### Crystals that contain zinc: densities of states near the Fermi level

The table lists the densities of states near the Fermi level of 6 crystals that contain zinc, calculated with vdW-DF-C09 in SIESTA. The geometries used here had been relaxed with PBEsol. Unlike the other columns, the mean atomic mass follows directly from the formula.

```
crystal             DOS within 0.2 eV of the Fermi level (states/eV per atom)  mean atomic mass (u)
NbZnAu6 (P4/mmm)                                                         0.47                   168
ZnPt3 (Cu3Au type)                                                       0.85                   163
ScZnAu6 (P4/mmm)                                                         0.44                   162
ZnSiBiAs (R3m)                                                           0.04                    94
ScZn5 (P6/mmm)                                                           0.36                    62
ZnCuSn2O6 (R3)                                                           0.40                    46
```

Where the density of states near the Fermi level is higher, the mean atomic mass is usually higher as well. ZnCuSn2O6 runs against this: its density of states near the Fermi level is higher than that of ZnSiBiAs (0.40 states/eV per atom against 0.04 states/eV per atom), yet its mean atomic mass is lower (46 u against 94 u).